### Crystals of space group Imma that contain palladium: calculated lattice parameters a

Using r2SCAN in VASP, we computed the lattice parameters a of 8 crystals of space group Imma that contain palladium. The table summarizes what came out. Do not count the mean atomic mass among the computed results. It is fixed by the formula.

```
crystal,mean atomic mass (u),a (Å)
PdGeO2,53,5.1397
PdPbO2,86,5.4646
SrPdPt,130,5.5109
PdPt,151,5.5430
AuPd,152,5.6953
PdSnS2,72,6.3463
PdPbS2,94,6.4838
BaPdS2,77,6.9778
```

- The mean atomic mass and the lattice parameter a of these crystals do not follow each other in any clear way.
- The 3 crystals that contain sulfur have a mean lattice parameter a of 6.6026 Å. The others average 5.4707 Å.
- Of the crystals listed, BaPdS2 has the largest lattice parameter a (6.9778 Å) and PdGeO2 has the smallest lattice parameter a (5.1397 Å).